Point defects in crystals that contain oxygen compared by maximum shift of a host atom and defect formation energy

For 19 point defects in crystals that contain oxygen, we calculated maximum shift of a host atom and defect formation energy with SevenNet-0, using SevenNet. The results are given in the following table.

| crystal | crystal structure | defect | max. shift of a host atom (Å) | defect formation energy (eV) |
|---|---|---|---|---|
| Sc4ZrHfO10 | Amm2 | Hf interstitial, cell of 33 atoms | 0.8 | 2.275 |
| Li2IrReO6 | R-3 | Re vacancy, cell of 39 atoms | 1.1 | 6.150 |
| MgO | wurtzite | F interstitial, cell of 37 atoms | 0.2 | -0.675 |
| NaScO2 | R-3m | O vacancy, cell of 27 atoms | 0.1 | 7.261 |
| HfO2 | P4_2/mnm | O vacancy, cell of 23 atoms | 0.1 | 7.181 |
| Al2O3 | R-3c | Li interstitial, cell of 41 atoms | 0.2 | 1.316 |
| MgAlInO4 | R3m | Al-on-In antisite, cell of 28 atoms | 0.2 | -2.732 |
| Mg4ZnO5 | R-3m | Li interstitial, cell of 41 atoms | 0.3 | 2.748 |
| In2CdO4 | spinel | Cd vacancy, cell of 27 atoms | 0.1 | 5.006 |
| Ta2O5 | Cmmm | O vacancy (site 1 of 3), cell of 27 atoms | 0.2 | 5.110 |
| LaScO3 | Pnma | La vacancy, cell of 39 atoms | 0.5 | 12.037 |
| KLiTa2O6 | R3 | O interstitial, cell of 31 atoms | 1.0 | 1.062 |
| Sc2GaInO6 | R3 | Sc interstitial, cell of 41 atoms | 0.7 | 0.348 |
| ZrHfO4 | P-4m2 | Hf vacancy, cell of 23 atoms | 0.4 | 15.767 |
| SnSiO4 | Cmmm | Li interstitial, cell of 25 atoms | 0.2 | 0.015 |
| TiPbSO2 | P4mm | Pb vacancy, cell of 29 atoms | 0.2 | 1.185 |
| ZrHf2NbO8 | Amm2 | Nb interstitial, cell of 25 atoms | 0.2 | 4.079 |
| ZrTi3O8 | Cm | Ti vacancy (site 2 of 3), cell of 35 atoms | 0.7 | 12.962 |
| GeO2 | Pa-3 | Ge vacancy, cell of 23 atoms | 0.2 | 5.206 |

No clear connection between the maximum shift of a host atom and the defect formation energy can be seen in these data.